**Density and elastic constant C13 of crystals of space group P3m1 that contain carbon**

This table collects calculated values for 9 crystals of space group P3m1 that contain carbon. The properties shown are density and elastic constant C13, and every value comes from PET-MAD-S 1.6 calculations in UPET 0.3.1.

| crystal | density (g/cm³) | C13 (GPa) |
|---|---|---|
| HfSi2SnC2 | 6.945 | 43.9 |
| Sn5PbC6 | 7.342 | 45.0 |
| Si4Ge2SnC3 | 4.478 | 71.7 |
| TaNbC | 11.341 | 156.2 |
| TiWC | 10.838 | 151.4 |
| PbC5 | 7.535 | -0.9 |
| Ti2VCN2 | 5.485 | 177.4 |
| ZrTa5CN5 | 13.646 | 94.7 |
| Si5PbC6 | 5.005 | 63.2 |

In this table, the elastic constant C13 and the density do not seem to be related in any clear way. The 3 crystals that contain lead have a mean elastic constant C13 of 35.8 GPa, while the rest have a mean of 115.9 GPa.